Listed below are 19 crystals of space group P4/mmm with their volume per atom and formation energy, as obtained from PET-OMAD-S calculations in UPET.

| crystal | volume per atom (Å³) | formation energy (eV/atom) |
|---|---|---|
| Cs2SnPbBr6 | 39.32 | −1.364 |
| La6MgAl | 30.48 | −0.191 |
| SnPb3Se4 | 27.94 | −0.506 |
| SrLi4Se2Br2 | 24.96 | −1.483 |
| NaLiBr2 | 22.78 | −1.453 |
| Cd4Se3S | 21.70 | −0.482 |
| NaAgCl2 | 20.84 | −1.127 |
| CsCu4Se3 | 20.17 | −0.369 |
| Li2GaPTe | 19.64 | −0.466 |
| WMo3 | 15.42 | −0.004 |
| Ti2AlCu | 14.70 | −0.239 |
| LiMgPt6 | 14.48 | −0.480 |
| LiZnPt6 | 14.24 | −0.355 |
| CuAu | 14.18 | −0.059 |
| Ti2Ru3Mo | 14.17 | −0.419 |
| AgRu3 | 14.15 | 0.372 |
| VWSi4 | 12.95 | −0.494 |
| ScAlN2 | 9.91 | −1.567 |
| V2CN | 8.58 | −0.870 |

In this table, the formation energy does not follow the volume per atom in any clear way. The average volume per atom differs between the 3 crystals that contain bromine (29.02 Å³) and the rest of the table (17.10 Å³).